Here we have 17 crystals of the Cu3Au type. Their lattice parameter a and transverse speed of sound were computed with SevenNet-0, using SevenNet 0.13.0.

| crystal | a (Å) | transverse speed of sound (km/s) |
|---|---|---|
| YIn3 | 4.6551 | 1.27 |
| Zr3Ga | 4.3621 | 1.45 |
| MnPt3 | 3.9342 | 1.56 |
| PdPt3 | 3.9695 | 1.63 |
| FePt3 | 3.8817 | 1.76 |
| Zn3W | 3.8693 | 1.81 |
| TiZn3 | 3.9275 | 1.87 |
| MnPd3 | 3.9339 | 1.90 |
| ScPd3 | 4.0146 | 2.07 |
| Co3Au | 3.7107 | 2.24 |
| Al3Ni | 3.8412 | 2.24 |
| Co3Pd | 3.6447 | 2.40 |
| Co3Rh | 3.5933 | 2.53 |
| Ni3Cu | 3.5290 | 2.64 |
| MnNi3 | 3.5588 | 2.64 |
| Fe3Sn | 3.8135 | 2.69 |
| TiNi3 | 3.6069 | 2.73 |

On the whole, a crystal with a higher transverse speed of sound usually has a smaller lattice parameter a. The tendency does not hold for ScPd3 compared with FePt3. Although the transverse speed of sound of ScPd3 is higher, at 2.07 km/s against 1.76 km/s, its lattice parameter a of 4.0146 Å is larger than the 3.8817 Å of FePt3. Here the transverse speed of sound decreases step by step as one element moves down its group: MnNi3 2.64 km/s, MnPd3 1.90 km/s, MnPt3 1.56 km/s.